Computed minimum optical phonon frequency, mean nearest-neighbour distance and formation energy for a set of crystals that contain cadmium

For 10 crystals that contain cadmium, the minimum optical phonon frequency, mean nearest-neighbour distance and formation energy were calculated with LDA. The program used was SIESTA 5.4.2. The table below shows the results.

```
crystal       structure  min. optical phonon at Γ (cm⁻¹)  mean nearest-neighbour distance (Å)  formation energy (eV/atom)
ZnCd2SeS2          P3m1                             35.4                                 2.42                       -0.68
Cd5Se4S             R3m                             22.2                                 2.58                       -0.55
Cd4HgSe5           Imm2                             20.8                                 2.60                       -0.41
ZnCdTe2           P-4m2                             38.2                                 2.68                       -0.25
Cd2Pt      antifluorite                            142.8                                 2.71                       -0.13
HgCdTe2            P3m1                             21.9                                 2.79                       -0.20
CdAgSb     half-Heusler                            110.5                                 2.80                        0.05
K2ZnCdAs2         P-6m2                             13.2                                 2.83                       -0.41
CdSn3Te4          P-43m                            -31.3                                 2.89                        0.07
Mg2CdBi2          P-3m1                             51.1                                 2.96                       -0.06
```

The table shows a tendency for the mean nearest-neighbour distance to increase with the formation energy. Some crystals do not fit this tendency. The tendency does not hold for Cd2Pt and K2ZnCdAs2. For Cd2Pt, the formation energy is -0.13 eV/atom and the mean nearest-neighbour distance is 2.71 Å. For K2ZnCdAs2, they are -0.41 eV/atom and 2.83 Å. So Cd2Pt has the higher formation energy but the smaller mean nearest-neighbour distance. The 3 crystals that contain selenium have a mean formation energy of -0.55 eV/atom. The mean for the other crystals is -0.13 eV/atom. Negative values in the phonon table are the usual way of writing imaginary frequencies. Their presence means the structure, as given, is not a stable one.